This table gives the change in volume per atom and distance to the site's neighbours of 11 point defects in crystals that contain carbon. Every value was computed with PBEsol using Quantum ESPRESSO.

```
crystal	crystal structure	defect	change in volume (%)	mean distance to neighbours (Å)
Zr2Hf3C5	R-3m	20% N	-1.3	2.324
NbInC2	P6_3mc	N-doped, cell of 32 atoms	-0.6	2.146
Ta2NbC3	I4/mmm	B-doped, cell of 30 atoms	0.5	2.234
Hf8C5	R-3m	12.5% Zr	0.6	2.278
Hf2NbCN2	Pmm2	25% O	0.6	2.318
TaNbCN	P3m1	11.1% F	0.7	2.324
Zr2Ti2C3N	R3m	25% Nb	1.1	2.233
LiC6	P6/mmm	2.78% B	1.5	1.488
Hf2TiCN2	I4mm	Sn-doped, cell of 30 atoms	1.9	2.254
Si4SnC5	P3m1	P-doped, cell of 40 atoms	2.8	2.191
Ti3Ta2Nb3C4	P3m1	25% Cl	9.2	2.762
```

Among all entries, Ti3Ta2Nb3C4 with 25% Cl shows the largest distance to the site's neighbours (2.762 Å) and LiC6 with 2.78% B the smallest (1.488 Å). In this set, knowing the change in volume per atom of a crystal says little about its distance to the site's neighbours. Averaged over the 3 crystals that contain tantalum, the distance to the site's neighbours is 2.440 Å. For the rest, it is 2.154 Å.